**Calculated mean nearest-neighbour distance and maximum zone-centre phonon frequency without LO shift of crystals of three elements**

Below you will find 13 crystals of three elements. Their mean nearest-neighbour distance and maximum zone-centre phonon frequency without LO shift were computed with MACE-MPA-0 in MACE 0.3.16. The mean atomic mass does not come out of the calculations but follows from the chemical formula.

| crystal | structure | mean nearest-neighbour distance (Å) | mean atomic mass (u) | max. phonon at Γ, no LO shift (cm⁻¹) |
|---|---|---|---|---|
| TaNbN2 | Pmm2 | 2.2203 | 75.47 | 581.7 |
| Ni3PdSi8 | P4/mmm | 2.3733 | 42.26 | 321.0 |
| SiCO4 | P-6m2 | 1.4340 | 17.35 | 1307.5 |
| Zn4TeO7 | F-43m | 1.9565 | 41.76 | 624.3 |
| BPO4 | I-4 | 1.4829 | 17.63 | 1086.9 |
| Ag2AuSn | Heusler | 2.9402 | 132.85 | 115.9 |
| Nb3Cr3Si2 | R32 | 2.4799 | 61.36 | 297.9 |
| Mg3SeS2 | I-4m2 | 2.5036 | 36.00 | 335.4 |
| GeC2O6 | C222 | 1.4267 | 21.41 | 1122.7 |
| RbHgSe | Cmcm | 3.1315 | 121.68 | 120.8 |
| Ti5TaO10 | Amm2 | 1.9583 | 36.27 | 581.4 |
| Na5InGe2 | P2_1/m | 2.8999 | 46.88 | 216.8 |
| Ge2SnN4 | P2_1/m | 1.8753 | 45.71 | 769.1 |

On the whole, a larger mean nearest-neighbour distance goes with a lower maximum zone-centre phonon frequency without LO shift in this table. Expect some exceptions. Compare TaNbN2 with Ti5TaO10: TaNbN2 has a larger mean nearest-neighbour distance (2.2203 Å versus 1.9583 Å), and still its maximum zone-centre phonon frequency without LO shift of 581.7 cm⁻¹ is higher than the 581.4 cm⁻¹ of Ti5TaO10.